Calculated ionisation energy and band gap of sheets that contain germanium

The following table summarises the ionisation energy and band gap obtained so far for 7 sheets that contain germanium. Every value comes from a calculation with PBEsol, run in the unnamed code.

```
crystal       ionisation energy (eV)  band gap (eV)
GeTe                            4.09           0.65
Ge3BiSb5Te12                    4.91           0.79
Ge2BrN                          5.10           0.83
Si3Ge2SnP6                      5.64           1.48
SiGeP2                          5.74           1.63
TiGeO3                          5.72           1.78
GeO                             5.73           2.69
```

Among these crystals, SiGeP2 has the highest ionisation energy, at 5.74 eV, while GeTe has the lowest, at 4.09 eV. Looking across the table, the ionisation energy and the band gap mostly move together, so that a higher ionisation energy usually comes with a larger band gap.

The comparison between SiGeP2 and TiGeO3 runs the other way. Although the ionisation energy of SiGeP2 is higher, at 5.74 eV against 5.72 eV, its band gap is smaller, at 1.63 eV against 1.78 eV. TiGeO3 and GeO have almost the same ionisation energy (5.72 eV and 5.73 eV), yet their band gap differs clearly, at 1.78 eV and 2.69 eV.